We consider here 12 crystals that contain copper, whose mean nearest-neighbour distance and density were computed with PBEsol in GPAW and are listed in the table that follows. The mean atomic mass is not a result of the calculations but follows directly from the chemical formula.

```
crystal            mean atomic mass (u)  mean nearest-neighbour distance (Å)  density (g/cm³)
CuAg2Sn (Pmm2)                       99                                 2.82             9.82
CuTe (P6_3mc)                        96                                 2.50             6.57
InCu (P3m1)                          89                                 2.59             8.30
Ga6CuPt (P-6m2)                      85                                 2.58             8.37
CdCu3 (Pmmm)                         76                                 2.54             9.39
Cu4Pd (P4_2/m)                       72                                 2.53             9.85
ZrMnCu2 (P4mm)                       68                                 2.61             7.81
Al2CuSe4 (spinel)                    62                                 2.42             5.08
Al4CuIr (Pmmn)                       61                                 2.51             6.15
KCuAs (P6_3/mmc)                     59                                 2.72             4.03
Cs2CuF4 (I4/mmm)                     58                                 2.29             5.21
Ti2AlCu (P4mm)                       47                                 2.65             5.21
```

The mean nearest-neighbour distance ranges from 2.29 Å for Cs2CuF4 to 2.82 Å for CuAg2Sn. As far as these crystals are concerned, the density and the mean nearest-neighbour distance seem to vary independently.